**Substitution energy and change in volume per atom of scandium-doped crystals**

Calculation setup: PBEsol, code VASP. The table gives substitution energy and change in volume per atom for 12 scandium-doped crystals.

| crystal | crystal structure | defect | substitution energy (eV) | change in volume (%) |
|---|---|---|---|---|
| ZrHfN2 | P-6m2 | Sc-doped, cell of 36 atoms | -0.11 | -0.295 |
| ZrHfMo4 | F-43m | Sc-doped, cell of 24 atoms | 0.43 | -0.148 |
| HfCo | CsCl type | Sc-doped, cell of 32 atoms | -0.07 | -0.013 |
| Zr4AlPb | P-6m2 | Sc-doped, cell of 36 atoms | -0.16 | 0.013 |
| ZrHf | WC type | Sc-doped, cell of 36 atoms | -0.12 | 0.141 |
| CaHfAs2 | R-3m | Sc-doped, −0.5% biaxial strain in the (0001) plane, cell of 28 atoms | -0.24 | 0.266 |
| TaCo3 | Cu3Au type | Sc-doped, cell of 32 atoms | 0.76 | 0.302 |
| HfAl2 | P6_3/mmc | Sc-doped, cell of 36 atoms | -0.02 | 0.339 |
| Ti3PtSi4 | Pm | Sc-doped, cell of 32 atoms | 0.00 | 1.027 |
| TiBe12 | I4/mmm | Sc-doped, cell of 52 atoms | 0.31 | 1.271 |
| TiAl3 | C2/m | Sc-doped, cell of 24 atoms | 0.28 | 1.657 |
| VSiC2 | R3m | Sc-doped, cell of 28 atoms | -0.63 | 2.307 |

Change in volume per atom ranges from -0.295 % for Sc-doped ZrHfN2 to 2.307 % for Sc-doped VSiC2. Change in volume per atom and substitution energy show no clear relation in this table. For the 6 entries that contain hafnium, the average change in volume per atom comes to 0.048 %, and for the remainder to 1.096 %. The energies are for neutral defects, and atoms added or removed are exchanged with the pure elements.